For 8 crystals that contain zinc, the density and minimum direct gap were determined by calculation. The method was HSE06 and the code was the unnamed code. Unlike the other columns, the mean atomic mass is determined by the formula and not by calculation.

| crystal | density (g/cm³) | mean atomic mass (u) | minimum direct gap (eV) |
|---|---|---|---|
| ZnSe (R3m) | 5.172 | 72.18 | 2.36 |
| Zn4CdTeSe4 (R3m) | 5.353 | 81.74 | 0.66 |
| ZnS (R3m) | 4.051 | 48.72 | 3.32 |
| ZnAl4As4Se (R3m) | 3.988 | 55.20 | 2.44 |
| ZnO (R3m) | 5.659 | 40.69 | 2.48 |
| ZnTe (R3m) | 5.520 | 96.49 | 2.17 |
| Sr2ZnBiP (P2_1/m) | 5.096 | 96.11 | 0.78 |
| Ba2ZnWO6 (Fm-3m) | 7.689 | 61.99 | 4.64 |

A larger minimum direct gap is, for the most part, accompanied by a lower mean atomic mass. Comparing ZnTe with Zn4CdTeSe4 illustrates a departure from the trend. With a minimum direct gap of 2.17 eV against 0.66 eV, ZnTe might be expected to follow the pattern, yet its mean atomic mass of 96.49 u is higher than the 81.74 u found for Zn4CdTeSe4. The tendency is broken too by Ba2ZnWO6 relative to ZnO: despite the larger minimum direct gap of Ba2ZnWO6 (4.64 eV, against 2.48 eV for ZnO), the mean atomic mass of Ba2ZnWO6 (61.99 u) is higher than that of ZnO (40.69 u). Values of the minimum direct gap range from 0.66 eV for Zn4CdTeSe4 to 4.64 eV for Ba2ZnWO6.